## Calculated band gaps of crystals that contain magnesium

We calculated the band gaps of 7 crystals that contain magnesium with LDA+SOC, using GPAW 26.7.0, and collected the results in the table. All structures had first been relaxed with a separate method, PBE. The formula alone determines the mean atomic mass, so that column is not a result of the calculations.

```
crystal     structure  band gap (eV)  mean atomic mass (u)
Mg2Sn    antifluorite          0.000                    56
MgSnSe2        P4/mmm          0.000                    75
NaMgAs         P4/nmm          0.705                    41
MgCdSe2          P3m1          0.911                    74
MgSe        rock salt          1.465                    52
MgCdS2           P3m1          1.620                    50
MgTe         wurtzite          1.833                    76
```

Compare the band gap and mean atomic mass columns: no clear pattern links them.